The following table gives calculated values of the longitudinal speed of sound, volume per atom and shear modulus for 17 crystals that contain lead. All calculations were carried out with PBEsol in VASP.

| crystal | longitudinal speed of sound (km/s) | volume per atom (Å³) | shear modulus (GPa) |
|---|---|---|---|
| TaAlPb2O6 (P4/mmm) | 5.865 | 12.2 | 109.95 |
| SrSn2PbO6 (P4/mmm) | 6.010 | 13.5 | 89.86 |
| ZrTiPb2O6 (P4/mmm) | 6.024 | 13.1 | 89.49 |
| HfPdPb (half-Heusler) | 3.946 | 21.5 | 53.45 |
| CaPbF4 (P4/mmm) | 4.550 | 15.2 | 31.07 |
| SnPb2Se3 (I4/mmm) | 3.515 | 27.7 | 30.57 |
| CdPbF4 (P4/mmm) | 4.126 | 14.9 | 24.87 |
| BaAlPb (P-6m2) | 3.263 | 32.5 | 24.13 |
| Pb3BPO3 (P6_3/mmc) | 3.184 | 17.8 | 24.12 |
| YPb3S4 (Pm-3m) | 3.648 | 24.6 | 21.60 |
| CaPb2P2 (P-3m1) | 3.064 | 26.7 | 19.46 |
| ZnPb2Te2S (P-3m1) | 3.173 | 27.0 | 17.89 |
| HgPb3Te3Se (Amm2) | 2.533 | 31.8 | 17.11 |
| Sr2Pb (Pnma) | 2.695 | 37.6 | 13.13 |
| MgPb3 (Cu3Au type) | 2.547 | 27.9 | 12.20 |
| PbTe (WC type) | 2.569 | 33.7 | 11.88 |
| PbBr2 (Pnma) | 2.186 | 29.8 | 7.39 |

Among the crystals of the table, Sr2Pb had the largest volume per atom, at 37.6 Å³, and TaAlPb2O6 the smallest, at 12.2 Å³. The volume per atom and the longitudinal speed of sound largely ran against each other: a larger volume per atom usually came with a lower longitudinal speed of sound. An exception was found in Sr2Pb and PbBr2. Although the volume per atom was larger for Sr2Pb (37.6 Å³) than for PbBr2 (29.8 Å³), the longitudinal speed of sound of Sr2Pb was higher: 2.695 km/s against 2.186 km/s. Crystals that contain oxygen, of which there were 4, had a mean volume per atom of 14.2 Å³, compared with 27.0 Å³ for all others.

Such calculations left open whether all these crystals could be made. Some of them had never existed except on paper.